### Calculated elastic constant C33, transverse speed of sound and elastic constant C11 for crystals of three elements

The table lists the elastic constant C33, transverse speed of sound and elastic constant C11 of 13 crystals of three elements, calculated with PET-OMat-S in UPET. The mean atomic mass follows from the chemical formula alone and did not need any calculation.

```
crystal,structure,mean atomic mass (u),C33 (GPa),transverse speed of sound (km/s),C11 (GPa)
CdCu3O4,P3m1,45.88,190.75,1.4,133
Ni2HgSe3,P-3m1,92.48,51.84,1.5,90
In2Ni2Cu,P3m1,82.11,201.99,1.9,145
ScInS2,P6_3/mmc,55.97,98.08,2.5,85
Al2Ni2Ag,R-3m,55.84,234.03,2.6,176
CoCu2Ru,P3m1,71.77,280.79,2.8,296
CoNi2Cu,R-3m,59.97,337.28,3.0,323
AlGa2Co2,P-3m1,56.86,281.35,3.1,221
TaNb3Co8,R3m,77.59,377.00,3.3,366
MnFe2Co,R3m,56.39,396.92,3.5,309
Sc3In2N5,I4/mmm,43.45,281.80,4.4,363
VBO3,R-3c,21.95,224.25,4.5,353
YSc4N5,I4/mmm,33.88,362.20,5.5,373
```

YSc4N5 has the highest transverse speed of sound in the table, 5.5 km/s, and CdCu3O4 the lowest, 1.4 km/s. On the whole, the elastic constant C11 is higher where the transverse speed of sound is higher. Compare ScInS2 with CdCu3O4. The transverse speed of sound of ScInS2 is higher (2.5 km/s against 1.4 km/s), while its elastic constant C11 is lower (85 GPa against 133 GPa). Splitting the table, the 3 crystals that contain scandium give a mean transverse speed of sound of 4.1 km/s and the remaining ones 2.8 km/s.